Calculations with r2SCAN in VASP supply the volume per atom, effective hole mass, effective electron mass and minimum direct gap of 14 crystals that contain silicon, which the following table sets side by side.

```
crystal            volume per atom (Å³)  hole mass (mₑ)  electron mass (mₑ)  minimum direct gap (eV)
Si5Ge6Sn (Cm)                    22.393             0.1                 0.3                    0.512
Si9Ge (R3m)                      20.347             0.2                 0.3                    1.748
Zn4SiSn3P8 (C2)                  21.616             0.2                 0.4                    1.565
Si11Ge (P3m1)                    20.303             0.2                 0.3                    1.247
Si3SnC4 (Amm2)                   11.699             0.4                 0.3                    1.631
Si4SnC5 (Cm)                     11.310             0.6                 0.3                    1.695
Li2SiTe3 (Imm2)                  29.503             0.7                 0.3                    0.481
ZnSiN2 (P3m1)                    10.476             0.7                 0.3                    1.177
Si3Ge3N8 (Pm)                    11.351             1.3                 0.4                    3.922
Y2Si2O7 (Fd-3m)                  10.110             1.5                 1.3                    5.650
HfSiGe2O8 (C2/m)                  9.639             1.6                 0.4                    3.134
ZrSiO4 (Pmmm)                    10.560             2.4                 0.7                    1.951
ZrHf2SiO8 (I-4m2)                11.963             2.7                 0.6                    4.776
Ca2SiO4 (Pnma)                   13.810             3.4                 0.6                    4.882
```

Y2Si2O7 has the largest minimum direct gap in the table, 5.650 eV, while Li2SiTe3 has the smallest, 0.481 eV. Where the minimum direct gap is larger, the effective electron mass tends to be larger too. Compare Si9Ge with Zn4SiSn3P8. The minimum direct gap is larger for Si9Ge, 1.748 eV against 1.565 eV, and still the effective electron mass of Si9Ge is smaller: 0.3 mₑ against 0.4 mₑ. Split the table in two: 5 crystals contain oxygen and average a minimum direct gap of 4.079 eV, and the remaining ones average 1.553 eV.